## Table of mean nearest-neighbour distance, minimum optical phonon frequency and maximum zone-centre phonon frequency without LO shift for crystals of space group P4/mmm that contain selenium

I calculated the mean nearest-neighbour distance, minimum optical phonon frequency and maximum zone-centre phonon frequency without LO shift of 11 crystals of space group P4/mmm that contain selenium with PET-MAD-S 1.6, using UPET, and collected the results in the table below.

| crystal | mean nearest-neighbour distance (Å) | min. optical phonon at Γ (cm⁻¹) | max. phonon at Γ, no LO shift (cm⁻¹) |
|---|---|---|---|
| Ga2TeSe | 3.028 | -70 | 121.8 |
| MgSnTeSe | 2.970 | -108 | 173.2 |
| Sn6TeSe2S3 | 2.966 | -122 | 184.4 |
| Al2TeSe | 2.955 | -129 | 198.8 |
| Cd2Pb2TeSe2S | 2.906 | -41 | 172.1 |
| CdSnSeS | 2.857 | -66 | 130.0 |
| Cd3PtTeSe3 | 2.816 | -53 | 175.3 |
| Cd6TeSe2S3 | 2.756 | -47 | 220.7 |
| MoTeSe6 | 2.485 | -155 | 225.0 |
| Hf2SeSCl4 | 2.484 | -57 | 488.8 |
| W2SeO9 | 1.848 | -264 | 933.8 |

The mean nearest-neighbour distance is largest for Ga2TeSe, at 3.028 Å, and smallest for W2SeO9, at 1.848 Å. As a rule, the mean nearest-neighbour distance is smaller where the maximum zone-centre phonon frequency without LO shift is higher, though not in every case. Against this tendency, the mean nearest-neighbour distance of Sn6TeSe2S3 (2.966 Å) is larger than that of CdSnSeS (2.857 Å), although Sn6TeSe2S3 has a higher maximum zone-centre phonon frequency without LO shift (184.4 cm⁻¹ against 130.0 cm⁻¹).

If a phonon frequency below is negative, read it as imaginary. The structure is then not stable in this form. Calculations of this kind do not show whether all of these crystals can be made, and some of them exist only on paper.